**Calculated change in volume per atom, substitution energy and gap between filled and empty levels of aluminium-doped crystals that contain phosphorus**

The table lists the change in volume per atom, substitution energy and gap between filled and empty levels of 10 aluminium-doped crystals that contain phosphorus, calculated with PBEsol in VASP 6.6.1.

| crystal | crystal structure | defect | change in volume (%) | substitution energy (eV) | gap between filled and empty levels (eV) |
|---|---|---|---|---|---|
| Ga4In3P7 | Cm | Al-doped, cell of 28 atoms | -1.641 | -0.8 | 1.258 |
| Ga5InP6 | P3m1 | Al-doped, cell of 36 atoms | 0.081 | -0.4 | 0.892 |
| GaInAsP | R3m | Al-doped, cell of 28 atoms | 0.027 | -0.3 | 0.022 |
| GaP | I-4m2 | Al-doped, +2.4% biaxial strain in the (001) plane, cell of 32 atoms | 0.067 | -0.3 | 1.104 |
| Ga4In2As5P | Pmm2 | Al-doped, cell of 24 atoms | 0.040 | -0.3 | 0.302 |
| ZnSiAsP | Cc | Al-doped, cell of 32 atoms | 0.690 | 0.2 | 0.000 |
| La3BePS4 | P-43m | Al-doped, cell of 36 atoms | 1.415 | 0.8 | 0.000 |
| Zn3P2S8 | P-4n2 | Al-doped, cell of 26 atoms | -0.428 | 0.8 | 0.000 |
| Li4Zn4As3P | P-43m | Al-doped, cell of 24 atoms | 1.108 | 0.8 | 0.000 |
| Mg3AsP | Pmm2 | Al-doped, cell of 30 atoms | -0.893 | 0.9 | 0.000 |

Substitution energy and gap between filled and empty levels mostly move in opposite directions in this set. Al-doped GaP and Al-doped Ga5InP6 do not follow this: Al-doped GaP has the higher substitution energy (-0.3 eV against -0.4 eV), but its gap between filled and empty levels is larger (1.104 eV against 0.892 eV). The 5 crystals that contain gallium have a mean gap between filled and empty levels of 0.716 eV. For the others, the mean is 0.000 eV.

The defects are neutral, and their energies are for atoms exchanged with the pure elements.